The table covers 17 crystals of space group P3m1 that contain arsenic. Its columns give the mean nearest-neighbour distance and density, computed with LDA in VASP. Mean atomic mass comes from the chemical formula alone. No calculation was needed for it.

```
crystal	mean atomic mass (u)	mean nearest-neighbour distance (Å)	density (g/cm³)
AlAsN2	32	1.91	4.1
Ga2InAsN2	60	2.08	6.3
Al3Ga5As5N3	53	2.15	5.0
Al2GaAsP2	43	2.36	3.5
Ga2AsP	61	2.37	4.9
AlIn3As3N	76	2.38	5.5
Al3As2P	44	2.40	3.3
Ga3SbAs2	80	2.46	5.5
ZnCdAsCl	72	2.48	4.9
Al3Ga5Sb3As5	73	2.48	5.0
Ga2InSbAs2	88	2.51	5.6
Ga5InSb3As3	88	2.52	5.6
AlGaIn4As6	84	2.52	5.4
TaWMo3As5	103	2.53	10.8
AlIn5As6	88	2.57	5.5
Mg4ZnHgAs4	66	2.64	5.5
Al3In3Sb5As	92	2.67	5.1
```

The largest mean nearest-neighbour distance belongs to Al3In3Sb5As, with 2.67 Å. The smallest mean nearest-neighbour distance belongs to AlAsN2, with 1.91 Å. Compare the mean atomic mass with the mean nearest-neighbour distance. In most cases the crystal whose mean atomic mass is higher also has the larger mean nearest-neighbour distance. Ga2InSbAs2 and Mg4ZnHgAs4 break the pattern. With 88 u against 66 u, Ga2InSbAs2 has the higher mean atomic mass. Its mean nearest-neighbour distance of 2.51 Å is smaller than the 2.64 Å of Mg4ZnHgAs4.